Using G0W0@r2SCAN in VASP 6.6.1, we obtain the band gaps of 13 crystals that contain oxygen. The table below lists the results. The crystal structures come from an earlier relaxation with r2SCAN. The column for mean atomic mass comes from the formula alone and not from the calculations.

| crystal | structure | mean atomic mass (u) | band gap (eV) |
|---|---|---|---|
| V2MoO8 | Cmm2 | 29.62 | 2.041 |
| BiO2 | C2/c | 80.33 | 2.392 |
| Nb2MoO8 | Cmm2 | 37.25 | 2.487 |
| SbNO | Cc | 50.59 | 3.001 |
| SnO2 | Fd-3m | 50.24 | 4.010 |
| Ba2HfTiO6 | Fm-3m | 59.70 | 4.098 |
| Ba3HfSnO7 | I4mm | 68.43 | 4.745 |
| AsNO | Cc | 34.98 | 4.822 |
| Zr3HfO8 | R-3m | 48.35 | 4.908 |
| Hf3SnO8 | I-42m | 65.18 | 5.694 |
| MgO | P4_2/mnm | 20.15 | 6.015 |
| HfO2 | Pca2_1 | 70.16 | 6.206 |
| Si3SnO8 | Cmmm | 27.58 | 6.314 |

The band gap is largest for Si3SnO8, at 6.314 eV, and smallest for V2MoO8, at 2.041 eV. In this table, the mean atomic mass does not follow the band gap in any clear way. A close match in band gap, 6.206 eV for HfO2 and 6.314 eV for Si3SnO8, comes here with a clear gap in mean atomic mass, 70.16 u against 27.58 u.